**Mean nearest-neighbour distance and band gap of films with (001) faces: calculated values**

Calculations with HSE06 in the unnamed plane-wave code provided the mean nearest-neighbour distance and band gap of the 11 films with (001) faces collected in the following table.

```
crystal,crystal structure,film,mean nearest-neighbour distance (Å),band gap (eV)
Sr5TeSe4(001),I4/m,12.6 Å,3.11,3.0
Ba2SrS3(001),Immm,13.2 Å,3.03,3.0
LaAs2(001),P2_1/c,15.2 Å,2.67,0.6
BaTiS4(001),C2/c,8.3 Å,2.31,2.3
Mg4VO5(001),I4/m,6.4 Å,2.09,1.5
BaMoO4(001),I4_1/a,12.6 Å,1.92,5.6
Ca2PN3(001),Cmce,11.2 Å,1.88,3.5
SrCoGe2O6(001),C2/c,5.3 Å,1.82,3.8
CuWO4(001),P2/c,5.0 Å,1.78,3.2
Ag2SO3(001),P2_1/c,9.4 Å,1.76,3.8
SiO2(001),rutile,9.4 Å,1.71,4.5
```

Among the crystals in the table, BaMoO4(001) has the largest band gap, at 5.6 eV, and LaAs2(001) has the smallest band gap, at 0.6 eV. Crystals with a larger mean nearest-neighbour distance generally have a smaller band gap, although the relation is not strict. BaMoO4(001) and CuWO4(001) do not follow the tendency. The mean nearest-neighbour distance is 1.92 Å for BaMoO4(001) and 1.78 Å for CuWO4(001), so larger for BaMoO4(001), while the band gap of BaMoO4(001) (5.6 eV) is larger than that of CuWO4(001) (3.2 eV). Taken as a group, the 6 crystals that contain oxygen reach a mean band gap of 3.7 eV. The mean for the rest of the table is 2.5 eV.